## Table of density of states near the Fermi level and mean nearest-neighbour distance for crystals that contain niobium

For each of 10 crystals that contain niobium the table gives density of states near the Fermi level and mean nearest-neighbour distance from r2SCAN calculations run in the unnamed code.

| crystal | structure | DOS within 0.2 eV of the Fermi level (states/eV per atom) | mean nearest-neighbour distance (Å) |
|---|---|---|---|
| Nb8Cr | I4/mmm | 1.347 | 2.77 |
| Ta6Nb | R-3 | 1.304 | 2.85 |
| NbRuMo2 | F-43m | 0.896 | 2.73 |
| NbSe | NiAs type | 0.729 | 2.64 |
| Nb3CoPd2Ge3 | Amm2 | 0.698 | 2.49 |
| HfNb3N4 | I4/mmm | 0.462 | 2.22 |
| NbMoN2 | P-6m2 | 0.456 | 2.19 |
| TaNbN2 | P4/mmm | 0.454 | 2.20 |
| NbC | rock salt | 0.353 | 2.24 |
| BaSrTiNbO6 | F-43m | 0.215 | 2.17 |

Of all entries, Nb8Cr reaches the highest density of states near the Fermi level, 1.347 states/eV per atom, while BaSrTiNbO6 has the lowest density of states near the Fermi level, 0.215 states/eV per atom. A higher density of states near the Fermi level generally goes with a larger mean nearest-neighbour distance here, though not in every case. Not every pair fits. Although the density of states near the Fermi level of NbMoN2 is higher than that of NbC (0.456 states/eV per atom, 0.353 states/eV per atom), its mean nearest-neighbour distance, 2.19 Å, is smaller than the 2.24 Å of NbC. The 3 crystals that contain nitrogen have a mean density of states near the Fermi level of 0.457 states/eV per atom, the others one of 0.792 states/eV per atom.